The table below gives the surface energy and minimum direct gap for 12 films with (11-20) faces that contain oxygen, all of them calculated with PBEsol in GPAW 26.7.0.

```
crystal	crystal structure	film	surface energy (J/m²)	minimum direct gap (eV)
NbCuO3(11-20)	R-3c	7.7 Å	0.92	0.98
MgZn2CdO4(11-20)	P3m1	6.6 Å	0.97	1.46
InCuO2(11-20)	P6_3/mmc	5.0 Å	0.99	0.34
SrCaO2(11-20)	P-6m2	6.8 Å	1.05	1.09
La2LuYO6(11-20)	P3m1	7.5 Å	1.13	2.87
TaAgO3(11-20)	R-3c	8.2 Å	1.13	1.86
CuScO2(11-20)	P6_3/mmc	8.0 Å	1.14	2.13
Y2SO2(11-20)	P-3m1	7.5 Å	1.28	2.64
ZrZnO3(11-20)	R3c	10.6 Å	1.34	3.09
HfZnO3(11-20)	R3c	7.9 Å	1.37	2.93
MgTiO3(11-20)	R-3	7.6 Å	1.42	2.90
Al2O3(11-20)	R-3	4.8 Å	1.64	3.54
```

- I observe a general tendency for the minimum direct gap to be larger in crystals whose surface energy is higher, with some exceptions.
- I find a departure from this tendency in MgTiO3(11-20) and ZrZnO3(11-20). The surface energy is 1.42 J/m² for MgTiO3(11-20) and 1.34 J/m² for ZrZnO3(11-20), so it is higher for MgTiO3(11-20), yet the minimum direct gap of MgTiO3(11-20), 2.90 eV, is smaller than the 3.09 eV of ZrZnO3(11-20).
- The mean surface energy is 1.02 J/m² among the 3 crystals that contain copper and 1.26 J/m² among those that do not.
- At 1.64 J/m², the surface energy of Al2O3(11-20) is the highest in the table. The lowest surface energy, 0.92 J/m², belongs to NbCuO3(11-20).